This brief records the lattice parameter c, volume per atom and minimum direct gap calculated for 9 crystals of space group R-3m that contain fluorine. All values came from PBEsol calculations run in CP2K 2026.2.

```
crystal  c (Å)  volume per atom (Å³)  minimum direct gap (eV)
BaCdF4   19.84                 16.48                     4.12
LiHF2    13.18                  8.50                     8.24
RbNaF2   18.05                 17.10                     5.60
BaCaF4   20.09                 16.76                     6.46
NaTlF2   18.31                 16.55                     2.87
KHF2     14.40                 17.12                     6.87
BaHgF4   20.11                 17.15                     2.24
NaHF2    13.76                 12.07                     7.00
KNaF2    17.35                 15.48                     6.12
```

BaHgF4 had the largest lattice parameter c, at 20.11 Å, and LiHF2 the smallest, at 13.18 Å. In general, the lattice parameter c was smaller where the minimum direct gap was larger. BaCaF4 and RbNaF2 went against this tendency. BaCaF4 had the larger minimum direct gap (6.46 eV against 5.60 eV), yet its lattice parameter c (20.09 Å) was larger than that of RbNaF2 (18.05 Å). The 3 crystals that contain hydrogen had a mean lattice parameter c of 13.78 Å. The others had a mean of 18.96 Å.